Computed Poisson's ratio, Debye temperature, lattice parameter c and lattice parameter b of crystals of space group Cmc2_1 that contain sulfur

Given below: Poisson's ratio, Debye temperature, lattice parameter c and lattice parameter b of 7 crystals of space group Cmc2_1 that contain sulfur. All values were calculated with MACE-MPA-0+D3(BJ), using MACE.

| crystal | Poisson's ratio | elastic Debye temperature (K) | c (Å) | b (Å) |
|---|---|---|---|---|
| RbNaS3 | 0.313 | 211.21 | 8.2630 | 8.96 |
| RbKS3 | 0.285 | 213.89 | 7.7402 | 9.85 |
| Zn3Te2S | 0.334 | 226.13 | 6.7755 | 7.17 |
| Mg2CdSeS2 | 0.369 | 242.49 | 6.6820 | 7.13 |
| Li2SnS3 | 0.316 | 274.07 | 6.3665 | 6.82 |
| Li2GeS3 | 0.325 | 305.17 | 6.0860 | 6.69 |
| Na2GeS3 | 0.346 | 250.29 | 5.8062 | 7.75 |

In most cases, the crystal with the higher Debye temperature has the smaller lattice parameter c. Li2SnS3 and Na2GeS3 go against this. Li2SnS3 has the higher Debye temperature (274.07 K against 250.29 K), yet its lattice parameter c is larger: 6.3665 Å against 5.8062 Å. The Debye temperature is highest for Li2GeS3 (305.17 K) and lowest for RbNaS3 (211.21 K).